### The density, mean nearest-neighbour distance and band gap of crystals that contain yttrium

We consider here 10 crystals that contain yttrium, whose density, mean nearest-neighbour distance and band gap were computed with revPBE in Quantum ESPRESSO 7.5 and are listed in the table that follows. The mean atomic mass requires no calculation, being determined by the composition.

| crystal | structure | density (g/cm³) | mean nearest-neighbour distance (Å) | band gap (eV) | mean atomic mass (u) |
|---|---|---|---|---|---|
| LaYGa2O6 | P4/mmm | 6.49 | 2.11 | 3.047 | 46.3 |
| YAl2GaN4 | P-42m | 4.33 | 1.99 | 1.759 | 33.6 |
| YAlO3 | R-3c | 5.16 | 1.99 | 5.105 | 32.8 |
| YPtBi | half-Heusler | 10.52 | 2.93 | 0.000 | 164.3 |
| YBi | rock salt | 7.65 | 3.19 | 0.000 | 148.9 |
| YMg | CsCl type | 3.33 | 3.32 | 0.000 | 56.6 |
| LaYAl2O6 | R32 | 5.70 | 2.01 | 4.629 | 37.8 |
| YAl2N3 | P3m1 | 3.88 | 1.97 | 2.145 | 30.8 |
| YInO3 | P3m1 | 6.17 | 2.24 | 1.807 | 50.3 |
| LuYO3 | P3m1 | 7.74 | 2.25 | 4.363 | 62.4 |

There is a general tendency for the density to be higher in those crystals whose mean atomic mass is higher. Compare YMg with YAlO3. With 56.6 u against 32.8 u, YMg has a higher mean atomic mass, yet its density of 3.33 g/cm³ is lower than the 5.16 g/cm³ of YAlO3. Why should YMg be less dense than YAlO3 when its atoms are heavier? The answer is the volume per atom, 28.2 Å³ for YMg as against 10.6 Å³, which more than offsets the greater mass. Of the crystals in the table, YPtBi has the highest density, at 10.52 g/cm³, and YMg the lowest, at 3.33 g/cm³. Averaged over the 4 crystals that contain aluminium, the density is 4.77 g/cm³, compared with 6.98 g/cm³ for the others.